### Crystals that contain tungsten: calculated maximum atomic spin moment and density

Calculations with PBEsol in VASP provided the maximum atomic spin moment and density of 12 crystals that contain tungsten, which are listed in the table below.

\begin{tabular}{lrrr}
\hline
crystal & structure & max. spin moment of an atom (μB) & density (g/cm³) \\
\hline
CoIrW & Imma & 0.829 & 17.93 \\
TaCo4Ir2W & Amm2 & 0.206 & 16.28 \\
Ta4Cr3WN8 & P-6m2 & 1.039 & 12.57 \\
FeCu2WSb2 & P4mm & 1.746 & 10.63 \\
FeCo2WP2 & Pmn2\_1 & 1.727 & 10.32 \\
VWN2 & P3m1 & 0.491 & 9.84 \\
MnFeW2Si4 & Pmm2 & 1.097 & 9.46 \\
BaHfMnWO6 & F-43m & 3.691 & 8.72 \\
TiNbVWO8 & Pm & 1.490 & 6.46 \\
BaWMoO6 & P312 & 1.402 & 6.23 \\
CrReW2O12 & Imm2 & 0.355 & 6.16 \\
CrWS6 & P4/nmm & 0.333 & 3.26 \\
\hline
\end{tabular}

No clear trend connects the maximum atomic spin moment with the density among these crystals. Averaged over the 3 crystals that contain cobalt, the density is 14.84 g/cm³. For the remaining crystals the mean is 8.15 g/cm³.